## Calculated effective hole mass and band gap of crystals that contain tellurium

Take 6 crystals that contain tellurium. Their effective hole mass and band gap, as listed below, were obtained from PBE calculations in ABINIT. The structures were relaxed beforehand. That was done with PBEsol.

```
crystal,structure,hole mass (mₑ),band gap (eV)
Cd5HgTe6,P3m1,0.1,0.38
CdTe,zinc blende,0.2,0.75
MgCdTe2,R3m,0.3,1.38
Zn3Be3Te2Se3S,P31m,0.4,2.01
CdPbTeSe,P3m1,0.5,0.62
Rb2TeBr3Cl3,R3m,1.7,2.17
```

In the table, Rb2TeBr3Cl3 has the largest band gap. That value is 2.17 eV. At the other end sits Cd5HgTe6, with 0.38 eV. Now compare the band gap with the effective hole mass. Crystals whose band gap is larger mostly have a larger effective hole mass too. This is a tendency, not a strict rule. Compare MgCdTe2 with CdPbTeSe. The band gap is 1.38 eV for MgCdTe2 and 0.62 eV for CdPbTeSe. The effective hole mass is 0.3 mₑ for MgCdTe2 and 0.5 mₑ for CdPbTeSe. So here the trend breaks, since the effective hole mass of MgCdTe2 is smaller. Calculations like these do not tell us whether all of these crystals can be made. Some of them exist only on paper.